## Computed volume per atom and density of crystals that contain arsenic

The volume per atom and density of 13 crystals that contain arsenic were determined by PBEsol calculations in CP2K 2026.2 and are presented below.

```
crystal,structure,volume per atom (Å³),density (g/cm³)
B4Sb3As,P-43m,17.12,5.9
Ta2As3,C2/m,18.77,10.4
GaAl3As4,P-43m,23.46,4.0
In3SbAsP,Cm,29.83,5.3
SrCaFe4As4,Cmmm,16.63,6.5
ZrHf2AsC,R3m,17.47,10.2
Nb2As3,C2/m,19.01,7.2
Al2Ga3InAs6,Cm,24.24,4.7
GaInSbAs,Cm,29.09,5.4
Ga3As2P,Cm,22.20,4.9
BaZn2As2,I4/mmm,22.83,6.1
Ga7Sb3As4,R3,25.75,5.3
SrZn2As2,P-3m1,22.26,5.5
```

Among the crystals considered, In3SbAsP has the largest volume per atom (29.83 Å³), while SrCaFe4As4 has the smallest (16.63 Å³). With some exceptions, the crystals with a larger volume per atom show a lower density. This tendency is not without exceptions. Although In3SbAsP has the larger volume per atom (29.83 Å³ against 23.46 Å³ for GaAl3As4), its density of 5.3 g/cm³ is higher than that of GaAl3As4, 4.0 g/cm³. For In3SbAsP the mean atomic mass is 95.4 u, whereas for GaAl3As4 it is 56.3 u. This difference outweighs the larger volume per atom of In3SbAsP, which is consequently the denser crystal. The volume per atom of Ta2As3 (18.77 Å³) is close to that of Nb2As3 (19.01 Å³), whereas their density values, 10.4 g/cm³ and 7.2 g/cm³, are distinctly different. The mean volume per atom is 27.72 Å³ for the 3 crystals that contain indium and 20.55 Å³ for all others.